**Maximum atomic spin moment and gap between filled and empty levels of point defects in crystals that contain caesium**

Calculated values of maximum atomic spin moment and gap between filled and empty levels for 10 point defects in crystals that contain caesium follow. Method: PBE, program: CP2K. Structures were relaxed beforehand with PBEsol.

| crystal | crystal structure | defect | max. spin moment of an atom (μB) | gap between filled and empty levels (eV) |
|---|---|---|---|---|
| CsNiCl3 | P6_3/mmc | 25% Cu | 1.5 | 0.8 |
| Cs2LiInCl6 | Fm-3m | 8.33% O | 0.9 | 0.6 |
| Cs2S3 | Cmc2_1 | 5.56% As | 0.7 | 0.6 |
| Cs2IBr | P4/mmm | Te-doped, cell of 32 atoms | 1.0 | 0.2 |
| Cs6ZnSnS6 | Cm | P-doped, cell of 28 atoms | 0.8 | 0.1 |
| CsLaS2 | R-3m | Cd-doped, cell of 28 atoms | 0.2 | 0.0 |
| Cs2PtF6 | Fm-3m | 16.7% O | 0.7 | 0.0 |
| CsI | rock salt | Cs vacancy, cell of 31 atoms | 0.1 | 0.0 |
| CsRbNiF6 | F-43m | Sr-doped, cell of 36 atoms | 0.2 | 0.0 |
| Cs2PdCl4 | P4/mmm | Pd vacancy, cell of 27 atoms | 0.0 | 0.0 |

The maximum atomic spin moment ranges from 0.0 μB for the Pd vacancy in Cs2PdCl4 to 1.5 μB for CsNiCl3 with 25% Cu. Where the maximum atomic spin moment is larger, the gap between filled and empty levels is usually larger too. Counterexample: Te-doped Cs2IBr, maximum atomic spin moment 1.0 μB, gap between filled and empty levels 0.2 eV, against Cs2S3 with 5.56% As, maximum atomic spin moment 0.7 μB, gap between filled and empty levels 0.6 eV. The maximum atomic spin moment is larger for Te-doped Cs2IBr, the gap between filled and empty levels smaller.